Survey of defect formation energy, maximum shift of a host atom and outward shift of the neighbours in point defects in crystals that contain molybdenum

This table brings together the defect formation energy, maximum shift of a host atom and outward shift of the neighbours of 16 point defects in crystals that contain molybdenum. The numbers come from calculations with rev-vdW-DF2 in VASP 6.6.1.

```
crystal	crystal structure	defect	defect formation energy (eV)	max. shift of a host atom (Å)	mean outward shift of neighbours (Å)
WMo3Te4S4	Pm	Mo vacancy (site 3 of 3), cell of 23 atoms	4.208	0.4	-0.06
MoSe2	P6_3/mmc	Se-on-Mo antisite, cell of 24 atoms	6.058	0.2	0.10
Mo4TeSe4S3	P3m1	S vacancy (site 1 of 3), cell of 35 atoms	3.431	0.1	0.03
VMoSe2S2	P-6m2	Se-on-Mo antisite, cell of 24 atoms	5.117	0.2	0.12
MoAsI	P6_3mc	Mo-on-I antisite, cell of 24 atoms	3.698	0.1	-0.14
WMoSe3S	P3m1	W-on-Se antisite (site 2 of 3), cell of 24 atoms	5.731	0.1	-0.09
WMoTe2Se2	P3m1	Se-on-W antisite, cell of 24 atoms	2.910	0.6	0.20
MoTe2	P6_3/mmc	Mo vacancy, +2% biaxial strain in the (0001) plane, cell of 23 atoms	2.257	0.1	-0.04
TiMoS4	P-6m2	S-on-Ti antisite, cell of 24 atoms	4.699	0.4	-0.04
WMo3Te3Se5	P3m1	Se-on-Te antisite (site 1 of 3), cell of 36 atoms	-0.838	0.1	-0.05
MoS2	R3m	Mo-on-S antisite (site 2 of 2), −1% biaxial strain in the (0001) plane, cell of 36 atoms	3.174	0.1	0.00
Mo2Te3Se	P3m1	Mo vacancy (next to 6 Te), cell of 23 atoms	2.928	0.1	-0.09
ReMoSn2S8	Pmm2	Sn-on-S antisite (next to 1 Mo and 2 Sn), cell of 24 atoms	-0.059	1.1	0.10
Mo2TeSeS2	P3m1	Te-on-S antisite (site 2 of 2), cell of 24 atoms	1.281	0.1	0.08
W2Mo2Se7S	Pm	Mo vacancy (next to 6 Se), cell of 23 atoms	4.792	0.5	-0.01
TaMoSe4	P-6m2	Se vacancy (next to 3 Ta), cell of 23 atoms	2.616	0.4	0.20
```

Sorting by outward shift of the neighbours leaves the defect formation energy without a clear pattern. The defect formation energy spans from -0.838 eV for the Se-on-Te antisite in WMo3Te3Se5 up to 6.058 eV for the Se-on-Mo antisite in MoSe2.

Defect energies are for neutral defects, with atoms exchanged with the pure elements.